### Distance to the site's neighbours, substitution energy, maximum gap near the Fermi level and change in volume per atom of point defects in crystals that contain oxygen

The distance to the site's neighbours, substitution energy, maximum gap near the Fermi level and change in volume per atom of 10 point defects in crystals that contain oxygen in this table come from PBE calculations in VASP 6.6.1.

```json
[
  {"crystal": "LaYAl2O6", "crystal structure": "Imm2", "defect": "Ge-doped, cell of 40 atoms", "mean distance to neighbours (Å)": 1.92, "substitution energy (eV)": 6.58, "max. gap near the Fermi level (eV)": 4.14, "change in volume (%)": 0.8},
  {"crystal": "MgO", "crystal structure": "R-3m", "defect": "N-doped, −2.4% biaxial strain in the (111) plane, cell of 32 atoms", "mean distance to neighbours (Å)": 2.12, "substitution energy (eV)": 6.07, "max. gap near the Fermi level (eV)": 3.99, "change in volume (%)": 0.8},
  {"crystal": "ScSbO4", "crystal structure": "Cmmm", "defect": "Sn-doped, cell of 24 atoms", "mean distance to neighbours (Å)": 2.11, "substitution energy (eV)": 5.53, "max. gap near the Fermi level (eV)": 1.00, "change in volume (%)": 1.8},
  {"crystal": "HfO2", "crystal structure": "P4_2/nmc", "defect": "Ti-doped, cell of 24 atoms", "mean distance to neighbours (Å)": 1.89, "substitution energy (eV)": 1.70, "max. gap near the Fermi level (eV)": 3.48, "change in volume (%)": -2.2},
  {"crystal": "Ti2GaCuO6", "crystal structure": "R3", "defect": "Sn-doped, cell of 40 atoms", "mean distance to neighbours (Å)": 2.15, "substitution energy (eV)": 1.66, "max. gap near the Fermi level (eV)": 0.54, "change in volume (%)": 2.9},
  {"crystal": "Li2TaNbO6", "crystal structure": "R-3", "defect": "Zr-doped, cell of 40 atoms", "mean distance to neighbours (Å)": 2.09, "substitution energy (eV)": 1.44, "max. gap near the Fermi level (eV)": 2.76, "change in volume (%)": 1.4},
  {"crystal": "CeO2", "crystal structure": "fluorite", "defect": "Zr-doped, cell of 24 atoms", "mean distance to neighbours (Å)": 2.27, "substitution energy (eV)": 0.65, "max. gap near the Fermi level (eV)": 1.77, "change in volume (%)": -2.3},
  {"crystal": "In2O3", "crystal structure": "R-3c", "defect": "W-doped, cell of 30 atoms", "mean distance to neighbours (Å)": 2.00, "substitution energy (eV)": 0.59, "max. gap near the Fermi level (eV)": 0.65, "change in volume (%)": 2.9},
  {"crystal": "MgZnO2", "crystal structure": "P-6m2", "defect": "F-doped, cell of 32 atoms", "mean distance to neighbours (Å)": 2.21, "substitution energy (eV)": 0.34, "max. gap near the Fermi level (eV)": 1.10, "change in volume (%)": 2.1},
  {"crystal": "Cu3AgO2", "crystal structure": "R-3m", "defect": "Hg-doped, cell of 24 atoms", "mean distance to neighbours (Å)": 2.68, "substitution energy (eV)": 0.18, "max. gap near the Fermi level (eV)": 0.45, "change in volume (%)": 3.2}
]
```

A smaller maximum gap near the Fermi level is mostly found in crystals whose change in volume per atom is larger. An exception: Ge-doped LaYAl2O6 has a larger change in volume per atom than Zr-doped CeO2 (0.8 % against -2.3 %), while its maximum gap near the Fermi level is larger (4.14 eV against 1.77 eV). Change in volume per atom ranges from -2.3 % for Zr-doped CeO2 to 3.2 % for Hg-doped Cu3AgO2.